# A table of lattice parameter a and longitudinal speed of sound for crystals of space group R-3 that contain oxygen

We used the unnamed code with PBE to calculate the lattice parameter a and longitudinal speed of sound of 12 crystals of space group R-3 that contain oxygen. The table shows what came out.

```
crystal    a (Å)  longitudinal speed of sound (km/s)
La2FeBiO6   6.05                                 4.7
GaIn3O6     5.45                                 5.6
NaSbO3      5.39                                 5.0
NaNbO3      5.38                                 5.6
HfCoO3      5.36                                 5.2
TiMnO3      5.16                                 7.2
MgTiO3      5.10                                 8.5
MgCuO3      5.07                                 7.2
TiNiO3      5.06                                 7.5
Al3GaO6     4.93                                 8.8
MnCoO3      4.89                                 6.7
Al2O3       4.85                                 9.8
```

La2FeBiO6 comes out with the largest lattice parameter a in the table, 6.05 Å, while Al2O3 has the smallest, 4.85 Å. When we compare the longitudinal speed of sound with the lattice parameter a, we see that a higher longitudinal speed of sound usually comes with a smaller lattice parameter a. This does not hold for MgTiO3 and MnCoO3, though: the longitudinal speed of sound of MgTiO3 is higher (8.5 km/s compared with 6.7 km/s), yet its lattice parameter a is larger than that of MnCoO3 (5.10 Å compared with 4.89 Å).